Crystals of space group I4mm that contain oxygen and their calculated lattice parameter a, density and band gap

For 8 crystals of space group I4mm that contain oxygen, the following table gives the lattice parameter a, density and band gap as calculated with PBE+D3(BJ) in the unnamed plane-wave code. The column for mean atomic mass comes from the formula alone and not from the calculations.

\begin{tabular}{lrrrr}
\hline
crystal & a (Å) & density (g/cm³) & band gap (eV) & mean atomic mass (u) \\
\hline
La3YI4O4 & 5.78 & 5.91 & 3.245 & 89.77 \\
ZnPb3O4 & 5.69 & 8.15 & 1.713 & 93.87 \\
SnPb3O4 & 5.63 & 8.53 & 0.852 & 100.54 \\
LaY3I4O4 & 5.62 & 5.64 & 3.409 & 81.44 \\
CaCdCu2Sn4O8 & 5.50 & 6.18 & 0.000 & 55.15 \\
Sn3PbO4 & 5.49 & 7.15 & 0.261 & 78.42 \\
ZnSn3O4 & 5.44 & 5.90 & 1.292 & 60.69 \\
GaCuO2 & 3.86 & 5.27 & 0.000 & 41.32 \\
\hline
\end{tabular}

The table shows a general tendency for the lattice parameter a to increase along with the mean atomic mass, although not in every case. The tendency does not hold for SnPb3O4 and La3YI4O4. With 100.54 u against 89.77 u, SnPb3O4 has the higher mean atomic mass, yet its lattice parameter a is smaller: 5.63 Å against 5.78 Å.